Properties of crystals of space group C2 that contain lead: formation energy, lattice parameter c and band gap

Listed here are 8 crystals of space group C2 that contain lead with their formation energy, lattice parameter c and band gap. The values were calculated with PBEsol, using SIESTA.

```
crystal     formation energy (eV/atom)  c (Å)  band gap (eV)
Ba2Zn3PbO6                       −1.90   6.64            2.5
BaZn3Pb2O6                       −1.57   6.63            2.2
Sn9Pb                            −0.02   6.32            0.0
In9Pb                             0.00   5.46            0.0
Si9Pb                             0.28   5.36            0.0
Si3Pb2C5                          0.52   7.41            1.6
Ge3Pb2C5                          0.91   7.65            1.3
GeSnPb6C4                         1.23   5.77            0.0
```

The lattice parameter c ranges from 5.36 Å for Si9Pb to 7.65 Å for Ge3Pb2C5. There is a general tendency for the band gap to be larger in crystals with a larger lattice parameter c. One exception is Ge3Pb2C5: its lattice parameter c of 7.65 Å is larger than the 6.64 Å of Ba2Zn3PbO6, but its band gap, 1.3 eV, is smaller than that of Ba2Zn3PbO6, 2.5 eV. Averaged over the 3 crystals that contain carbon, the lattice parameter c is 6.94 Å. The remaining crystals average 6.08 Å.